Maximum gap near the Fermi level, change in volume per atom and distance to the site's neighbours across point defects in crystals that contain gallium

Here 10 point defects in crystals that contain gallium appear with their maximum gap near the Fermi level, change in volume per atom and distance to the site's neighbours, each computed with HISS using the unnamed plane-wave code.

```json
[
  {"crystal": "GaAgO2", "crystal structure": "Pna2_1", "defect": "S-doped, cell of 32 atoms", "max. gap near the Fermi level (eV)": 2.20, "change in volume (%)": 2.9, "mean distance to neighbours (Å)": 2.238},
  {"crystal": "GaCuSe2", "crystal structure": "I-42d", "defect": "W-doped, cell of 32 atoms", "max. gap near the Fermi level (eV)": 1.22, "change in volume (%)": 0.6, "mean distance to neighbours (Å)": 2.446},
  {"crystal": "InGaZnO4", "crystal structure": "R3m", "defect": "Sb-doped, cell of 28 atoms", "max. gap near the Fermi level (eV)": 2.21, "change in volume (%)": 2.0, "mean distance to neighbours (Å)": 2.269},
  {"crystal": "GaAs", "crystal structure": "Pa-3", "defect": "In-doped, cell of 32 atoms", "max. gap near the Fermi level (eV)": 0.30, "change in volume (%)": 1.4, "mean distance to neighbours (Å)": 2.613},
  {"crystal": "GaHgSbTe", "crystal structure": "R3m", "defect": "25% Se", "max. gap near the Fermi level (eV)": 0.60, "change in volume (%)": -2.1, "mean distance to neighbours (Å)": 2.678},
  {"crystal": "NbGaO4", "crystal structure": "P2/c", "defect": "V-doped, cell of 48 atoms", "max. gap near the Fermi level (eV)": 4.93, "change in volume (%)": -1.0, "mean distance to neighbours (Å)": 1.898},
  {"crystal": "Ga3B4P7", "crystal structure": "I-4m2", "defect": "12.5% Al", "max. gap near the Fermi level (eV)": 1.43, "change in volume (%)": 4.3, "mean distance to neighbours (Å)": 2.290},
  {"crystal": "GaP", "crystal structure": "zinc blende", "defect": "12.5% Na", "max. gap near the Fermi level (eV)": 2.06, "change in volume (%)": 1.2, "mean distance to neighbours (Å)": 2.765},
  {"crystal": "GaN", "crystal structure": "wurtzite", "defect": "Sb-doped, cell of 36 atoms", "max. gap near the Fermi level (eV)": 2.77, "change in volume (%)": 2.9, "mean distance to neighbours (Å)": 2.235},
  {"crystal": "GaIn3Sb4", "crystal structure": "I-42m", "defect": "B-doped, cell of 32 atoms", "max. gap near the Fermi level (eV)": 0.79, "change in volume (%)": -2.8, "mean distance to neighbours (Å)": 2.347}
]
```

Crystals with a larger distance to the site's neighbours mostly have a smaller maximum gap near the Fermi level. Compare GaP with 12.5% Na with B-doped GaIn3Sb4: GaP with 12.5% Na has the larger distance to the site's neighbours (2.765 Å versus 2.347 Å) but the larger maximum gap near the Fermi level (2.06 eV versus 0.79 eV).